Computed minimum direct gap, volume per atom, effective hole mass and density of crystals of space group P3m1

We calculated minimum direct gap, volume per atom, effective hole mass and density for 16 crystals of space group P3m1. The method was r2SCAN and the program was VASP. The results are collected in the table below.

| crystal | minimum direct gap (eV) | volume per atom (Å³) | hole mass (mₑ) | density (g/cm³) |
|---|---|---|---|---|
| Mg3ZnO4 | 2.690 | 11.82 | 1.084 | 3.55 |
| Mg3ZnSe4 | 2.540 | 25.31 | 0.502 | 3.72 |
| Zn3BeS4 | 3.218 | 18.30 | 0.534 | 3.78 |
| Si6Ge5Sn | 0.434 | 22.36 | 0.173 | 4.02 |
| MgPbS2 | 1.882 | 28.16 | 0.661 | 4.36 |
| CaZnHgS3 | 1.168 | 25.34 | 0.535 | 4.39 |
| YAl2GaN4 | 2.674 | 12.41 | 0.874 | 4.49 |
| MgZn3Te2S2 | 1.020 | 24.73 | 0.317 | 4.53 |
| AlInSbAs | 0.332 | 28.75 | 0.132 | 4.89 |
| Ca2Mg4Bi3P | 1.034 | 27.80 | 0.198 | 4.99 |
| GaBSbP | 1.108 | 19.23 | 0.233 | 5.04 |
| Zn5HgTe3S3 | 0.471 | 25.09 | 0.276 | 5.55 |
| Cd4Te3Se | 0.818 | 33.64 | 0.238 | 5.62 |
| Zn4Hg2SeS5 | 0.373 | 22.09 | 0.250 | 5.65 |
| GaIn4B3N8 | 0.398 | 11.38 | 0.333 | 6.14 |
| Pb2SbBr | 0.771 | 38.49 | 0.810 | 6.64 |

Most crystals with a higher density have a smaller minimum direct gap. This is a tendency, not a strict rule. GaBSbP and Si6Ge5Sn go against this tendency. GaBSbP has the higher density of the two (5.04 g/cm³ and 4.02 g/cm³), but its minimum direct gap of 1.108 eV is larger than that of Si6Ge5Sn, which is 0.434 eV. For the minimum direct gap, the two ends of the range are Zn3BeS4 and AlInSbAs. Zn3BeS4 sits at the top with 3.218 eV, and AlInSbAs sits at the bottom with 0.332 eV.